# The outward shift of the neighbours, defect formation energy and maximum shift of a host atom of magnesium vacancies, as calculated

Here are 17 magnesium vacancies with their outward shift of the neighbours, defect formation energy and maximum shift of a host atom, calculated with PET-OMAD-S using UPET.

```
crystal     crystal structure                                                                 defect  mean outward shift of neighbours (Å)  defect formation energy (eV)  max. shift of a host atom (Å)
La6MgAl                P4/mmm                                           Mg vacancy, cell of 31 atoms                                -0.019                         1.188                          0.106
MgAlB4                   Immm                                           Mg vacancy, cell of 23 atoms                                -0.018                         1.864                          0.055
MgIn3Pt2                  R3m                                           Mg vacancy, cell of 23 atoms                                 0.065                         2.251                          0.091
MgIn2                    C2/m                                           Mg vacancy, cell of 26 atoms                                -0.032                         0.337                          0.064
Mg6Te4SeS                C2/m                             Mg vacancy (site 1 of 2), cell of 35 atoms                                 0.100                         2.694                          0.255
MgAu                CsCl type                                           Mg vacancy, cell of 31 atoms                                -0.038                         0.802                          0.038
MgZn2             cubic Laves                                           Mg vacancy, cell of 23 atoms                                -0.025                         1.058                          0.123
Mg2ZnS3                  Immm                                           Mg vacancy, cell of 29 atoms                                 0.095                         4.571                          0.164
Mg5Au                     R32                  Mg vacancy (next to 2 Au and 10 Mg), cell of 23 atoms                                -0.046                         0.692                          0.227
Mg14GaMo                 Amm2                             Mg vacancy (site 4 of 7), cell of 31 atoms                                -0.025                         0.836                          0.126
MgAg                     P3m1                             Mg vacancy (site 2 of 6), cell of 47 atoms                                -0.020                         0.949                          0.045
MgAl2Cu                  Cmcm                                           Mg vacancy, cell of 31 atoms                                -0.025                         1.340                          0.068
Li2MgSi                 P-43m             Mg vacancy (next to 8 Li, 2 Mg and 4 Si), cell of 31 atoms                                -0.244                         0.565                          1.008
Li2Mg3Au                P-3m1                            Mg vacancy (14-fold site), cell of 35 atoms                                -0.196                         0.645                          2.225
MgTi2O4                spinel                                           Mg vacancy, cell of 27 atoms                                 0.102                         1.643                          0.102
MgW                      Cmmm  Mg vacancy, −1.5% biaxial strain in the (001) plane, cell of 35 atoms                                -0.088                         0.663                          0.424
Mg2SnPb3S6               P3m1                             Mg vacancy (site 1 of 2), cell of 35 atoms                                 0.184                         3.031                          0.264
```

The Mg vacancy in Mg2ZnS3 has the highest defect formation energy in the table, at 4.571 eV, and the Mg vacancy in MgIn2 the lowest, at 0.337 eV. On the whole, the defect formation energy rises with the outward shift of the neighbours in this table. The Mg vacancy in MgIn2 and the Mg vacancy in MgW go the other way. The outward shift of the neighbours is -0.032 Å for the Mg vacancy in MgIn2 and -0.088 Å for the Mg vacancy in MgW, so larger for the Mg vacancy in MgIn2, but the defect formation energy of the Mg vacancy in MgIn2 is lower, 0.337 eV against 0.663 eV.